## Calculated longitudinal speed of sound and Poisson's ratio of crystals that contain beryllium

For 12 crystals that contain beryllium, the longitudinal speed of sound and Poisson's ratio were computed at the PET-MAD-S 1.6 level with UPET. The results are collected in the table.

| crystal | structure | longitudinal speed of sound (km/s) | Poisson's ratio |
|---|---|---|---|
| MgZn2BeTe4 | P3m1 | 3.85 | 0.2898 |
| BeAg2SnS4 | I-42m | 4.47 | 0.3327 |
| BeCd2SeS2 | Imm2 | 4.59 | 0.3266 |
| Be6Te5S | Cm | 4.99 | 0.2146 |
| Zn6BeHgS8 | P3m1 | 5.06 | 0.3120 |
| Be4CdSe4S | Imm2 | 5.43 | 0.2558 |
| Zn2BeSeS2 | P3m1 | 5.51 | 0.2804 |
| BeSe | zinc blende | 5.97 | 0.2068 |
| Be2InCuS4 | I-42m | 5.98 | 0.2920 |
| Zn2BeS3 | P3m1 | 6.09 | 0.2799 |
| KBeN | Cmce | 7.01 | 0.1802 |
| Be2C | antifluorite | 13.86 | 0.0587 |

The Poisson's ratio ranges from 0.0587 for Be2C to 0.3327 for BeAg2SnS4. Crystals with a higher Poisson's ratio tend to have a lower longitudinal speed of sound. An exception is formed by Be2InCuS4 and Be6Te5S: the Poisson's ratio of Be2InCuS4 (0.2920) is higher than that of Be6Te5S (0.2146), yet its longitudinal speed of sound (5.98 km/s) is higher than that of Be6Te5S (4.99 km/s). The 8 crystals that contain sulfur have a mean Poisson's ratio of 0.2868, the others one of 0.1839.